A survey of density and elastic constant C11 in crystals that contain hafnium

The table below lists the calculated density and elastic constant C11 of 6 crystals that contain hafnium, obtained with PBEsol in CP2K.

| crystal | density (g/cm³) | C11 (GPa) |
|---|---|---|
| HfAlTlP2 (P-4m2) | 6.29 | 40.4 |
| HfGeO4 (P-4m2) | 8.34 | 279.3 |
| HfNiSi (half-Heusler) | 9.37 | 298.1 |
| HfAl (P4/mmm) | 9.22 | 191.2 |
| HfCdN2 (P3m1) | 9.85 | 327.1 |
| HfW2 (cubic Laves) | 16.85 | 353.7 |

Looking down the table, the crystals with a higher density mostly show a higher elastic constant C11 as well. Still, there are departures from the trend, such as HfAl and HfGeO4. Here HfAl has the higher density, at 9.22 g/cm³ against 8.34 g/cm³, while its elastic constant C11 is lower, at 191.2 GPa against 279.3 GPa. At one end of the range sits HfW2, with an elastic constant C11 of 353.7 GPa. At the other end is HfAlTlP2, with 40.4 GPa.